### Crystals of space group I-4m2: density and maximum zone-centre phonon frequency without LO shift

For 8 crystals of space group I-4m2, the density and maximum zone-centre phonon frequency without LO shift were calculated with PET-MAD-S 1.6, using UPET. The results are given in the following table. The column for the mean atomic mass was determined by the formula of each compound, not by the calculations.

| crystal | mean atomic mass (u) | density (g/cm³) | max. phonon at Γ, no LO shift (cm⁻¹) |
|---|---|---|---|
| Sc2GeTe2S2 | 68.8 | 4.5 | 254 |
| MgCd4Se5 | 86.9 | 5.1 | 300 |
| RbMg2AsS | 48.2 | 2.6 | 404 |
| Si5Ge | 35.5 | 2.9 | 498 |
| CaMgNCl | 28.5 | 2.8 | 605 |
| Sc2AlInN4 | 36.0 | 5.4 | 624 |
| MgCuNCl | 34.3 | 4.3 | 633 |
| Al2InN3 | 35.1 | 4.9 | 753 |

On the whole, the mean atomic mass decreased as the maximum zone-centre phonon frequency without LO shift increased, so that crystals with a higher maximum zone-centre phonon frequency without LO shift mostly had a lower mean atomic mass. This did not hold for Al2InN3 and CaMgNCl. The maximum zone-centre phonon frequency without LO shift of Al2InN3, 753 cm⁻¹, exceeded that of CaMgNCl, 605 cm⁻¹, but the mean atomic mass of Al2InN3 was higher, at 35.1 u against 28.5 u.